Density of states near the Fermi level and maximum atomic spin moment of crystals that contain platinum

Here we collect 10 crystals that contain platinum together with their density of states near the Fermi level and maximum atomic spin moment. Every value was calculated with revTPSS, using VASP 6.6.1. Before these calculations, the structures were relaxed with a different method, PBEsol.

| crystal | structure | DOS within 0.2 eV of the Fermi level (states/eV per atom) | max. spin moment of an atom (μB) |
|---|---|---|---|
| FePdPt2 | P4/mmm | 0.94 | 3.3 |
| MnFePt6 | P4/mmm | 0.76 | 3.9 |
| FeCo2Pt | P2/m | 0.84 | 2.7 |
| MnNi6Pt | P4/mmm | 1.30 | 3.3 |
| FeCoPt2 | P4/mmm | 0.53 | 3.1 |
| Ni3Pt | Cmmm | 1.35 | 0.8 |
| VPt4Si3 | Pm | 0.49 | 1.6 |
| Co2PdPt | Pmmm | 0.95 | 1.9 |
| Co4PdPt3 | Pmmm | 0.94 | 1.9 |
| VNi2PtSi4 | Pm | 0.48 | 0.8 |

- The density of states near the Fermi level is highest for Ni3Pt, at 1.35 states/eV per atom, and lowest for VNi2PtSi4, at 0.48 states/eV per atom.
- For these crystals, the maximum atomic spin moment does not rise or fall in any regular way with the density of states near the Fermi level.
- If we take the 3 crystals that contain nickel, their density of states near the Fermi level averages 1.04 states/eV per atom. For the rest of the table the average is 0.78 states/eV per atom.
- Although FePdPt2 and Co2PdPt are nearly equal in density of states near the Fermi level, at 0.94 states/eV per atom and 0.95 states/eV per atom, they differ clearly in maximum atomic spin moment, at 3.3 μB and 1.9 μB.